**Table of mean nearest-neighbour distance, work function and density of states near the Fermi level for films that contain nickel**

This table gives mean nearest-neighbour distance, work function and density of states near the Fermi level for 15 films that contain nickel. They were computed in VASP 6.6.1 at the PBEsol level.

```
crystal	crystal structure	film	mean nearest-neighbour distance (Å)	work function (eV)	DOS within 0.2 eV of the Fermi level (states/eV per atom)
NiPdBi2(11-20)	P-3m1	8.4 Å	2.64	4.40	0.6
NiAg2Sn(100)	P4/nmm	8.4 Å	2.63	4.48	0.4
ZrNi(010)	–	10 Å, Zr at the surface	2.61	3.67	0.9
InNi(10-10)	–	8 Å, In at the surface	2.56	4.20	0.7
Al2In3Ni5(10-10)	–	8 Å, Al at the surface	2.51	4.53	0.6
Al3NiPtRh(110)	P4mm	4.1 Å	2.51	4.99	0.7
La2Ni3(110)	Cmce	6.6 Å	2.46	3.06	0.7
Ni3Ru(001)	Pmmn	8.6 Å	2.44	5.01	2.1
TiNiSi2(100)	Pmn2_1	5.7 Å	2.39	4.49	0.7
NiGe(100)	Pnma	8.0 Å	2.35	4.70	0.6
Ni4SiGe(100)	Pmn2_1	7.5 Å	2.34	5.01	0.7
Ni2SiGe(100)	P2_1	4.6 Å	2.33	4.65	0.4
Ni3Se4(001)	C2/m	10.5 Å	2.30	5.18	0.7
CoNiSi4(100)	P4/nmm	3.8 Å	2.28	4.71	0.5
CoNiS2(10-10)	P-3m1	8.7 Å	2.24	5.33	0.9
```

Crystals with a larger work function mostly have a smaller mean nearest-neighbour distance. The tendency does not hold for NiAg2Sn(100) and La2Ni3(110). Although the work function of NiAg2Sn(100), 4.48 eV, is larger than that of La2Ni3(110), 3.06 eV, its mean nearest-neighbour distance of 2.63 Å is larger than the 2.46 Å of La2Ni3(110). At 2.64 Å, the mean nearest-neighbour distance of NiPdBi2(11-20) is the largest in the table. The smallest is that of CoNiS2(10-10), at 2.24 Å.